For 9 crystals of space group P-62m that contain tellurium, we report the formation energy, density and lattice parameter a as obtained from calculations with PBE, run in VASP 6.6.1. The mean atomic mass listed here follows from the formula and is therefore independent of the calculations.

| crystal | formation energy (eV/atom) | density (g/cm³) | mean atomic mass (u) | a (Å) |
|---|---|---|---|---|
| K5AgTe3 | -0.7984 | 2.81 | 76.24 | 9.545 |
| Sc3CuTe2S3 | -1.0294 | 3.05 | 61.09 | 9.106 |
| Al3CuTe2S3 | -0.4155 | 3.22 | 55.10 | 8.812 |
| KNa2Te3 | -0.7291 | 3.56 | 77.98 | 8.978 |
| Li4Te6CO | -0.2522 | 4.81 | 68.45 | 6.422 |
| Ti3P2Te3 | -0.3307 | 6.06 | 73.54 | 7.924 |
| Ag4Te6CO | 0.2165 | 6.81 | 102.09 | 6.570 |
| Zr6VTe2 | -0.4353 | 7.24 | 94.83 | 7.828 |
| Zr6NiTe2 | -0.5944 | 7.45 | 95.69 | 7.732 |

In general, the formation energy runs against the lattice parameter a: where the lattice parameter a is larger, the formation energy is usually lower. An example that runs the other way is Al3CuTe2S3, whose lattice parameter a of 8.812 Å is larger than the 7.732 Å of Zr6NiTe2, while its formation energy, -0.4155 eV/atom, is higher than the -0.5944 eV/atom found for Zr6NiTe2. The lattice parameter a is largest for K5AgTe3, with 9.545 Å, and smallest for Li4Te6CO, with 6.422 Å.